Results for films that contain lithium: calculated surface energy and band gap

Listed below are the surface energy and band gap of 7 films that contain lithium, as obtained from calculations at the r2SCAN level with the unnamed plane-wave code.

```json
[
  {"crystal": "LiAg3(10-11)", "crystal structure": "P6_3/mmc", "film": "10.1 Å", "surface energy (J/m²)": 0.908, "band gap (eV)": 0.00},
  {"crystal": "LiNb2O5(010)", "crystal structure": "Pmmn", "film": "6.1 Å", "surface energy (J/m²)": 1.064, "band gap (eV)": 0.00},
  {"crystal": "LiGaAu(110)", "crystal structure": "half-Heusler", "film": "10.6 Å", "surface energy (J/m²)": 0.681, "band gap (eV)": 0.00},
  {"crystal": "LiCuS(11-20)", "crystal structure": "P6_3/mmc", "film": "9.7 Å", "surface energy (J/m²)": 0.615, "band gap (eV)": 2.53},
  {"crystal": "Li2S(110)", "crystal structure": "antifluorite", "film": "10.1 Å", "surface energy (J/m²)": 0.586, "band gap (eV)": 3.97},
  {"crystal": "Li2GeO3(100)", "crystal structure": "Cmc2_1", "film": "4.8 Å", "surface energy (J/m²)": 0.674, "band gap (eV)": 4.44},
  {"crystal": "NaLiCl2(11-20)", "crystal structure": "R-3m", "film": "7.5 Å", "surface energy (J/m²)": 0.331, "band gap (eV)": 5.59}
]
```

Crystals with a higher surface energy tend to have a smaller band gap, although the trend is not without exceptions. Li2GeO3(100) and LiCuS(11-20) go against this tendency. Li2GeO3(100) has the higher surface energy of the two (0.674 J/m² against 0.615 J/m²). Yet its band gap is larger: 4.44 eV against 2.53 eV. For LiGaAu(110) the surface energy is 0.681 J/m², for Li2GeO3(100) it is 0.674 J/m², practically the same. Their band gap, however, is 0.00 eV and 4.44 eV respectively.